The table lists the calculated band gaps of 13 crystals that contain magnesium, obtained with PBE in FLEUR. All crystal structures were relaxed beforehand with LDA. Mean atomic masses are obtained from the formulas alone and are not results of the calculations. As is usual for PBE, the calculated band gaps are expected to be smaller than measured ones.

| crystal | band gap (eV) | mean atomic mass (u) |
|---|---|---|
| Mg2PbBiBr3 (P4/mmm) | 0.000 | 100.64 |
| Mg2PbSbBr3 (P4/mmm) | 0.000 | 88.18 |
| Mg2PbAsBr3 (P4/mmm) | 0.000 | 81.49 |
| MgTe (P6_3/mmc) | 0.666 | 75.95 |
| Mg2PbPBr3 (P4/mmm) | 0.000 | 75.21 |
| MgSn (Pmmn) | 0.000 | 71.51 |
| MgBe2As2 (P-3m1) | 0.363 | 38.43 |
| Mg3ZnO4 (P4/mmm) | 2.872 | 25.29 |
| MgTiO3 (P4mm) | 2.966 | 24.03 |
| MgO (P6_3/mmc) | 3.588 | 20.15 |
| MgO (rock salt) | 5.089 | 20.15 |
| MgSiO3 (R-3) | 6.437 | 20.08 |
| MgBe2N2 (P-3m1) | 4.212 | 14.07 |

Crystals with a larger band gap tend to have a lower mean atomic mass. Compared with MgSn, MgTe has the larger band gap (0.666 eV against 0.000 eV), yet its mean atomic mass is higher, at 75.95 u against 71.51 u. Crystals that contain oxygen (5 in the table) average 4.190 eV in band gap, the others 0.655 eV.